# Calculated defect formation energy and maximum shift of a host atom for point defects in crystals that contain aluminium

Let's look at 10 point defects in crystals that contain aluminium. We use Quantum ESPRESSO with PBEsol to calculate their defect formation energy and maximum shift of a host atom, and the table sums them up.

```
crystal     crystal structure                                                                        defect  defect formation energy (eV)  max. shift of a host atom (Å)
Ti3Al                P6_3/mmc                                              H interstitial, cell of 25 atoms                          -0.8                           0.02
GaAlSb2                    Pm                                             Li interstitial, cell of 25 atoms                          -0.1                           0.11
TiAlIrRu                 Cmm2  Ir-on-Ru antisite, +3.6% biaxial strain in the (110) plane, cell of 32 atoms                          -0.1                           0.02
AlCu                   P4/mmm         Cu vacancy, +1.5% biaxial strain in the (001) plane, cell of 31 atoms                           0.2                           0.13
NbAlPb2O6                Pmm2                                           Nb-on-Pb antisite, cell of 30 atoms                           0.8                           0.48
TiNb2Al9                 C2/m                                              C interstitial, cell of 37 atoms                           0.8                           0.10
Al2PN                     R3m                                              N interstitial, cell of 29 atoms                           0.9                           0.78
AlB4P2N3                   Cm                                     N vacancy (site 2 of 3), cell of 29 atoms                           4.1                           1.31
AlIn3As2P2                 Pm                                                  Al vacancy, cell of 31 atoms                           4.4                           0.39
Sc2AlGaO6                  R3                                    Sc vacancy (site 2 of 2), cell of 39 atoms                          12.8                           0.21
```

- The Sc vacancy in Sc2AlGaO6 has the highest defect formation energy in the table, 12.8 eV, and the H interstitial in Ti3Al has the lowest, -0.8 eV.
- If we compare any two crystals, the one with the larger maximum shift of a host atom most often has the higher defect formation energy as well.
- Not every pair follows it. The N interstitial in Al2PN has a maximum shift of a host atom of 0.78 Å and the Sc vacancy in Sc2AlGaO6 one of 0.21 Å, but the defect formation energy of the N interstitial in Al2PN is 0.9 eV, which is lower than the 12.8 eV of the Sc vacancy in Sc2AlGaO6.

The defects are neutral, and their energies are for atoms exchanged with the pure elements.